# Computed density of states near the Fermi level, maximum atomic spin moment and work function for films that contain nickel

The density of states near the Fermi level, maximum atomic spin moment and work function given here for 6 films that contain nickel are results of r2SCAN calculations run in the unnamed plane-wave code. All crystal structures had previously been relaxed using PBEsol.

```
crystal	crystal structure	film	DOS within 0.2 eV of the Fermi level (states/eV per atom)	max. spin moment of an atom (μB)	work function (eV)
FeNi(100)	C2	6.0 Å	0.672	3.10	5.017
Fe5Co4Ni(110)	P4/mmm	7.9 Å	0.453	3.14	4.915
FeCoNi(010)	Imm2	8.8 Å	0.897	3.07	4.484
CoNiPd(11-20)	P3m1	3.9 Å	0.898	2.18	4.463
Fe2CoNiB2(110)	Fmm2	3.6 Å	0.548	2.75	4.367
Ni2Pt(001)	Immm	11.6 Å	1.185	1.08	4.367
```

Most crystals with a larger work function also show a larger maximum atomic spin moment. FeNi(100) has a larger work function than Fe5Co4Ni(110), 5.017 eV against 4.915 eV. Its maximum atomic spin moment is nevertheless smaller, 3.10 μB against 3.14 μB. A similar work function does not imply a similar maximum atomic spin moment: FeCoNi(010) and CoNiPd(11-20) have work functions of 4.484 eV and 4.463 eV but maximum atomic spin moments of 3.07 μB and 2.18 μB.